Tin-doped crystals that contain nitrogen: maximum gap near the Fermi level and substitution energy

For 8 tin-doped crystals that contain nitrogen, the maximum gap near the Fermi level and substitution energy were calculated with r2SCAN using VASP 6.6.1. The results are collected in the following table.

<table>
<tr><th>crystal</th><th>crystal structure</th><th>defect</th><th>max. gap near the Fermi level (eV)</th><th>substitution energy (eV)</th></tr>
<tr><td>BN</td><td>–</td><td>Sn-doped, sheet, cell of 32 atoms</td><td>3.812</td><td>6.13</td></tr>
<tr><td>ScAl2InN4</td><td>I-4</td><td>Sn-doped, cell of 32 atoms</td><td>2.644</td><td>1.86</td></tr>
<tr><td>Al5InN6</td><td>Cm</td><td>Sn-doped, cell of 36 atoms</td><td>2.530</td><td>5.41</td></tr>
<tr><td>Sc2Ga2InN5</td><td>R3m</td><td>Sn-doped, cell of 40 atoms</td><td>2.041</td><td>2.11</td></tr>
<tr><td>YSc4InN6</td><td>Cm</td><td>Sn-doped, cell of 24 atoms</td><td>1.280</td><td>5.64</td></tr>
<tr><td>GaInN2</td><td>Cm</td><td>Sn-doped, cell of 36 atoms</td><td>0.575</td><td>1.87</td></tr>
<tr><td>InAlN2</td><td>P3m1</td><td>Sn-doped, cell of 36 atoms</td><td>0.532</td><td>1.25</td></tr>
<tr><td>AlGa3In4N8</td><td>P3m1</td><td>Sn-doped, cell of 48 atoms</td><td>0.474</td><td>0.65</td></tr>
</table>

The substitution energy and the maximum gap near the Fermi level show a broad tendency to go together. Crystals with a higher substitution energy mostly also have a larger maximum gap near the Fermi level. Against this tendency, Sn-doped YSc4InN6 has a higher substitution energy than Sn-doped ScAl2InN4 (5.64 eV and 1.86 eV) but a smaller maximum gap near the Fermi level (1.280 eV and 2.644 eV). A similar substitution energy does not imply a similar maximum gap near the Fermi level. For Sn-doped ScAl2InN4 and Sn-doped GaInN2, the substitution energy is 1.86 eV and 1.87 eV, respectively, while the maximum gap near the Fermi level is 2.644 eV and 0.575 eV. Averaged over the 3 crystals that contain gallium, the maximum gap near the Fermi level is 1.030 eV. The average for the other crystals is 2.160 eV. The largest maximum gap near the Fermi level in the table belongs to Sn-doped BN (3.812 eV), whereas the smallest maximum gap near the Fermi level is found for Sn-doped AlGa3In4N8 (0.474 eV).